Calculated formation energy, maximum atomic spin moment and volume per atom of crystals that contain manganese

We calculated the formation energy, maximum atomic spin moment and volume per atom for 9 crystals that contain manganese with PBE+U in VASP. The results are given in the table. We obtained the mean atomic mass from the formula of each crystal, not from the calculations.

```
crystal               formation energy (eV/atom)  mean atomic mass (u)  max. spin moment of an atom (μB)  volume per atom (Å³)
NaMnAgO2 (Cccm)                           -1.220                  43.6                              4.43                 15.35
Na2Mn2Ag3O6 (P-31m)                       -1.323                  44.3                              3.86                 13.17
Na2Mn3PdO6 (P-1)                          -1.540                  34.4                              3.67                 15.44
Rb5MnFe2O6 (I-42d)                        -1.555                  49.3                              4.33                 21.01
MnNiBi2O6 (P2_1/c)                        -1.632                  62.8                              3.23                 11.96
Ba2MnSn2O7 (P-42_1m)                      -2.405                  56.6                              4.57                 19.16
Mn3B2O6 (Pnnm)                            -2.433                  25.7                              4.64                 10.83
Ca3Mn2O7 (Cmc2_1)                         -2.663                  28.5                              3.10                 11.58
Ca3MnO4F (Cc)                             -3.002                  28.7                              3.74                 13.08
```

Of all entries, Mn3B2O6 had the largest maximum atomic spin moment (4.64 μB) and Ca3Mn2O7 the smallest maximum atomic spin moment (3.10 μB). Knowing the maximum atomic spin moment of a crystal in this set did not tell us much about its volume per atom.